Below are the minimum direct gap, density, minimum optical phonon frequency and volume per atom for 8 crystals that contain tantalum. All values were calculated with PBEsol using VASP.

| crystal | structure | minimum direct gap (eV) | density (g/cm³) | min. optical phonon at Γ (cm⁻¹) | volume per atom (Å³) |
|---|---|---|---|---|---|
| TaCu3Te4 | P-43m | 1.566 | 7.257 | 64 | 25.226 |
| TaNbAg2O6 | Amm2 | 1.491 | 5.811 | 38 | 16.732 |
| ScTaSn2O6 | Fm-3m | 1.775 | 7.046 | -184 | 13.182 |
| KNaTa2O6 | Amm2 | 2.320 | 6.903 | 40 | 12.509 |
| Na2TaNbO6 | Fm-3m | 1.896 | 5.620 | -120 | 12.287 |
| NaTa2AgO6 | R3 | 1.955 | 8.192 | 36 | 11.934 |
| NaTaO3 | Cmcm | 2.397 | 7.067 | -56 | 11.839 |
| Sc2TaNbO8 | P2 | 3.694 | 5.883 | 126 | 11.567 |

No clear connection between minimum optical phonon frequency and minimum direct gap appears among the crystals listed. When reading the phonon frequencies below, treat any negative value as an imaginary frequency. Such a frequency shows that the structure is not stable in this form.